### Maximum gap near the Fermi level and defect formation energy across point defects in crystals that contain antimony

The table below lists the maximum gap near the Fermi level and defect formation energy of 13 point defects in crystals that contain antimony, calculated with r2SCAN in GPAW.

| crystal | crystal structure | defect | max. gap near the Fermi level (eV) | defect formation energy (eV) |
|---|---|---|---|---|
| BiSbO4 | C2/c | Bi-on-Sb antisite, cell of 36 atoms | 2.65 | 2.69 |
| PbSb2O6 | P-31m | O vacancy, cell of 26 atoms | 1.89 | 3.76 |
| ZnSb2O4 | P4_2/mbc | O vacancy (next to 2 Sb and 1 Zn), cell of 27 atoms | 1.44 | 3.77 |
| Mg6SbAs3 | Cm | Mg vacancy (site 6 of 6), cell of 29 atoms | 1.26 | 2.45 |
| Al3InSb2AsP | Pmm2 | Al-on-In antisite, cell of 32 atoms | 0.91 | -0.34 |
| AlGa2Sb3 | Imm2 | Ga-on-Al antisite, cell of 30 atoms | 0.80 | 0.06 |
| NbFeSb | half-Heusler | Sb-on-Nb antisite, cell of 24 atoms | 0.79 | 1.95 |
| Al4GaSb2As3 | Imm2 | Al vacancy (next to 2 As and 2 Sb), cell of 29 atoms | 0.56 | 3.31 |
| BiSbTe2Se | – | Te vacancy (site 3 of 4), sheet, cell of 19 atoms | 0.55 | 1.60 |
| Al2GaSb2As | Imm2 | Ga-on-Sb antisite, cell of 30 atoms | 0.49 | 2.19 |
| Sb4Te3Se3 | – | Sb vacancy (site 2 of 4), sheet, cell of 19 atoms | 0.42 | 1.77 |
| Ga3InSb4 | P-4m2 | In interstitial, cell of 33 atoms | 0.33 | 1.99 |
| Al5SbAs3P | Cm | Al interstitial, cell of 31 atoms | 0.32 | 3.52 |

Whatever the maximum gap near the Fermi level, the defect formation energy varies without any evident dependence on it in this set. Taking only the 3 crystals that contain oxygen, the defect formation energy averages 3.41 eV, whereas the others average 1.85 eV. With a maximum gap near the Fermi level of 0.56 eV for the Al vacancy in Al4GaSb2As3 and 0.55 eV for the Te vacancy in BiSbTe2Se, the two are close in this respect, whereas the defect formation energy is 3.31 eV for the Al vacancy in Al4GaSb2As3 and 1.60 eV for the Te vacancy in BiSbTe2Se. These are neutral defects, and each energy refers to exchanging atoms with the pure elements.